The following table covers 12 point defects in crystals that contain oxygen. The distance to the site's neighbours, maximum gap near the Fermi level and change in volume per atom given there were calculated in VASP with r2SCAN.

```
crystal    crystal structure                      defect  mean distance to neighbours (Å)  max. gap near the Fermi level (eV)  change in volume (%)
Na3SbO4                P-43n  Ge-doped, cell of 32 atoms                           1.7688                                2.85                -1.475
K2WO4                   C2/m  Mo-doped, cell of 28 atoms                           1.7744                                4.91                -0.320
Na2Zn2O3            P4_32_12   N-doped, cell of 28 atoms                           1.9130                                1.20                 0.568
TaNbO5                  P2/m   W-doped, cell of 28 atoms                           1.9424                                2.18                -0.478
SnO2                P4_2/mnm  Ta-doped, cell of 24 atoms                           2.0176                                2.01                 1.075
SrTiO3      cubic perovskite   H-doped, cell of 40 atoms                           2.0195                                2.43                 0.170
In2SiGeO7                 Cm   P-doped, cell of 33 atoms                           2.1912                                1.36                 3.966
NaScO2              I4_1/amd  Mg-doped, cell of 32 atoms                           2.1964                                4.17                -0.443
YTaO4                   C2/c                      25% Ti                           2.2491                                2.66                -3.662
NiCO3                   R-3c  Au-doped, cell of 40 atoms                           2.2702                                1.58                 3.809
Ca3CdO4                 Cmmm   P-doped, cell of 32 atoms                           2.6141                                1.73                 4.835
BaO                rock salt   N-doped, cell of 32 atoms                           2.8072                                1.51                 0.454
```

Crystals with a larger change in volume per atom tend, on the whole, to have a smaller maximum gap near the Fermi level. An exception can be seen in P-doped Ca3CdO4, whose change in volume per atom (4.835 %) is larger than that of N-doped Na2Zn2O3 (0.568 %), while its maximum gap near the Fermi level (1.73 eV) is larger than that of N-doped Na2Zn2O3 (1.20 eV).